Crystals of two elements: static permittivity, volume per atom, maximum zone-centre phonon frequency without LO shift and electronic permittivity

We calculated the static permittivity, volume per atom, maximum zone-centre phonon frequency without LO shift and electronic permittivity of 14 crystals of two elements. The method was PBE, and the program was VASP.

```
crystal,static relative permittivity,volume per atom (Å³),"max. phonon at Γ, no LO shift (cm⁻¹)",electronic relative permittivity
KBr (CsCl type),10.0,32.99,75.96,2.818
MgO (wurtzite),6.1,12.14,522.16,2.982
RbI (CsCl type),9.6,45.23,51.79,3.142
Al2O3 (C2/m),9.0,9.65,805.57,3.166
PbF2 (fluorite),32.7,17.95,239.68,3.287
BaC2 (I4/mmm),12.1,23.54,1844.70,3.474
SiO2 (Pbcn),11.6,7.89,883.39,3.539
AlCl3 (P321),19.3,22.15,374.51,3.666
ZrO2 (I4_1/amd),16.8,14.59,595.49,4.437
Ta2O5 (Pmmn),47.2,14.17,973.35,5.250
BaSe (rock salt),14.1,37.34,100.45,5.298
CaSe (rock salt),12.5,26.52,169.36,5.619
YbSe (rock salt),12.4,25.73,126.38,5.811
ZnS (R3m),9.3,20.19,325.75,5.893
```

There is an inverse tendency between volume per atom and maximum zone-centre phonon frequency without LO shift. Crystals with a larger volume per atom mostly show a lower maximum zone-centre phonon frequency without LO shift. An example against the trend is BaC2. Its volume per atom of 23.54 Å³ exceeds the 12.14 Å³ of MgO. Its maximum zone-centre phonon frequency without LO shift of 1844.70 cm⁻¹ is nonetheless higher than that of MgO, which is 522.16 cm⁻¹. Averaged over the 3 crystals that contain selenium, the maximum zone-centre phonon frequency without LO shift is 132.06 cm⁻¹. Averaged over the rest, it is 608.40 cm⁻¹.